### Computed Grüneisen parameter and longitudinal speed of sound for crystals that contain strontium

The Grüneisen parameter and longitudinal speed of sound reported here for 8 crystals that contain strontium are calculated values. I obtained them with PET-OMAD-S, as implemented in UPET 0.3.1, and list them in the table.

```
crystal,structure,Grüneisen parameter at 300 K,longitudinal speed of sound (km/s)
SrIn2H2,P-3m1,0.840,3.52
Sr2WMoO8,I-4,1.115,4.46
Sr2IN,R-3m,1.258,3.95
SrCa2SbN,P4/mmm,1.524,5.31
SrAgTeF,P4/nmm,1.653,3.50
Ba3SrCl8,Pm-3m,1.709,3.62
SrPbF4,P4/mmm,2.102,4.16
SrCaPd4P4,Cmmm,2.275,5.26
```

In this table I find no clear relation between the Grüneisen parameter and the longitudinal speed of sound. Of the crystals in the table, SrCa2SbN has the highest longitudinal speed of sound, 5.31 km/s, and SrAgTeF has the lowest, 3.50 km/s.